Here are 14 crystals that contain antimony. The columns show elastic constant C44, volume per atom and transverse speed of sound. These are calculated values. The method is PBEsol, and the program is the unnamed code.

\begin{tabular}{lrrrr}
\hline
crystal & structure & C44 (GPa) & volume per atom (Å³) & transverse speed of sound (km/s) \\
\hline
KGeSb & P6\_3mc & 15.12 & 31.403 & 2.0 \\
SnSb & rock salt & 16.02 & 28.197 & 2.0 \\
Al4Bi3Sb & I4mm & 19.04 & 27.495 & 1.6 \\
GaIn6Sb7 & R3m & 19.12 & 33.767 & 1.9 \\
Al3Ga2InSb6 & P3m1 & 21.61 & 29.827 & 2.3 \\
Al4SbAs2P & P3m1 & 28.69 & 23.665 & 3.2 \\
AlIn2Sb3 & P-3m1 & 33.03 & 25.989 & 1.4 \\
FeNiSb & half-Heusler & 34.70 & 15.946 & 1.8 \\
AlGa3Sb4 & P-4m2 & 38.67 & 28.683 & 2.4 \\
Ca3Ag3SbAs2 & P-62m & 43.17 & 21.606 & 2.5 \\
InAuPdSb & P3m1 & 47.53 & 20.951 & 1.7 \\
RhSb3 & Im-3 & 48.92 & 24.716 & 2.7 \\
Ti2Sb2O7 & Fd-3m & 69.54 & 11.900 & 3.7 \\
ZrTiCo2Sb2 & P-4m2 & 69.70 & 17.349 & 3.2 \\
\hline
\end{tabular}

Compare the volume per atom with the elastic constant C44. Crystals with a larger volume per atom mostly have a lower elastic constant C44. This is a tendency, not a rule. RhSb3 and FeNiSb break this trend. RhSb3 has the larger volume per atom of the two, 24.716 Å³ against 15.946 Å³. Yet its elastic constant C44 is higher: 48.92 GPa against 34.70 GPa. The top value of the volume per atom belongs to GaIn6Sb7: 33.767 Å³. The bottom value belongs to Ti2Sb2O7: 11.900 Å³.